### Calculated density and lattice parameter a for crystals of the Cu3Au type

We calculated the density and lattice parameter a of 8 crystals of the Cu3Au type. The method was CHGNet 0.3.0. The program was the chgnet package. The results are collected in the table below. One column is different from the others. The mean atomic mass comes from the formula, not from the calculations.

| crystal | mean atomic mass (u) | density (g/cm³) | a (Å) |
|---|---|---|---|
| Sr3Ca | 75.73 | 2.439 | 5.91 |
| ScGa3 | 63.53 | 6.000 | 4.13 |
| Fe3Si | 48.91 | 7.436 | 3.52 |
| Fe3Ni | 56.56 | 8.173 | 3.58 |
| MnNi3 | 57.75 | 8.577 | 3.55 |
| Ni3Pd | 70.62 | 9.791 | 3.63 |
| CuAu3 | 163.61 | 16.320 | 4.05 |
| TiPt3 | 158.28 | 17.036 | 3.95 |

Now compare the lattice parameter a with the mean atomic mass. Crystals with a larger lattice parameter a mostly have a higher mean atomic mass as well. This is a tendency, not a strict rule. Take Sr3Ca and CuAu3 as a counterexample. Their lattice parameter a values are 5.91 Å and 4.05 Å. Their mean atomic mass values are 75.73 u and 163.61 u. So Sr3Ca has the larger lattice parameter a, but its mean atomic mass is lower. Let us start with the lattice parameter a. Sr3Ca has the largest lattice parameter a in the table, at 5.91 Å. Fe3Si has the smallest, at 3.52 Å.